# Computed values of mean nearest-neighbour distance and surface energy across films that contain titanium

For 8 films that contain titanium, the mean nearest-neighbour distance and surface energy were calculated with SevenNet-l3i5+D3(BJ) using SevenNet 0.13.0. The results are collected in the following table.

| crystal | crystal structure | film | mean nearest-neighbour distance (Å) | surface energy (J/m²) |
|---|---|---|---|---|
| HfTiO4(001) | P2_1 | 15.2 Å | 1.9372 | 2.689 |
| MgHfTiO5(100) | C2/m | 10.0 Å | 1.9152 | 1.585 |
| MgTi2O5(001) | Cmcm | 9.9 Å | 1.8489 | 1.397 |
| Ti2GeSnO8(010) | Immm | 9.8 Å | 1.9154 | 1.284 |
| Ca2Ti2MnO8(110) | C2/m | 15.6 Å | 1.9469 | 1.140 |
| MgTiO3(001) | C2/m | 12.7 Å | 1.9074 | 0.961 |
| TiO2(101) | I4_1/amd | 14.0 Å | 1.8795 | 0.808 |
| ZrTiO4(100) | I-4m2 | 3.9 Å | 1.9158 | 0.792 |

No clear relation between the mean nearest-neighbour distance and the surface energy can be seen in this table. No crystal in the table exceeds the surface energy of HfTiO4(001), which is 2.689 J/m², and none falls below that of ZrTiO4(100), which is 0.792 J/m². MgHfTiO5(100) and ZrTiO4(100) differ little in mean nearest-neighbour distance, with 1.9152 Å and 1.9158 Å respectively, but considerably in surface energy, with 1.585 J/m² and 0.792 J/m².